# Table of calculated density and volume per atom: crystals that contain carbon

The values in this table come from BLYP+D3(BJ) calculations in VASP and cover the density and volume per atom of 11 crystals that contain carbon. Unlike the other columns, the mean atomic mass requires no calculation beyond the formula.

| crystal | structure | mean atomic mass (u) | density (g/cm³) | volume per atom (Å³) |
|---|---|---|---|---|
| LaRh3C | Pm-3m | 91.93 | 10.1 | 15.2 |
| Ta2C | CdI2 type | 124.64 | 15.2 | 13.6 |
| ZrC | rock salt | 51.62 | 6.7 | 12.8 |
| W2C | CdI2 type | 126.56 | 16.8 | 12.5 |
| HfC | rock salt | 95.25 | 12.8 | 12.4 |
| WC | Cmmm | 97.93 | 13.9 | 11.7 |
| WC | rock salt | 97.93 | 15.6 | 10.4 |
| TiC | WC type | 29.94 | 4.8 | 10.4 |
| SiC | wurtzite | 20.05 | 3.2 | 10.3 |
| SiC | P6_3mc | 20.05 | 3.2 | 10.3 |
| TiC | rock salt | 29.94 | 5.1 | 9.8 |

In the series TiC (rock salt) 5.1 g/cm³, ZrC 6.7 g/cm³, HfC 12.8 g/cm³, one element moves down its group from entry to entry, and the density increases every time. Where the mean atomic mass is higher, the density is mostly higher too. Counter to this tendency, the density of Ta2C (15.2 g/cm³) is lower than that of WC (rock salt) (15.6 g/cm³), even though the mean atomic mass of Ta2C is higher (124.64 u vs 97.93 u). The density depends on two quantities only: the mean atomic mass and the volume per atom. Their quotient, in u per Å³, times 1.6605 yields g/cm³.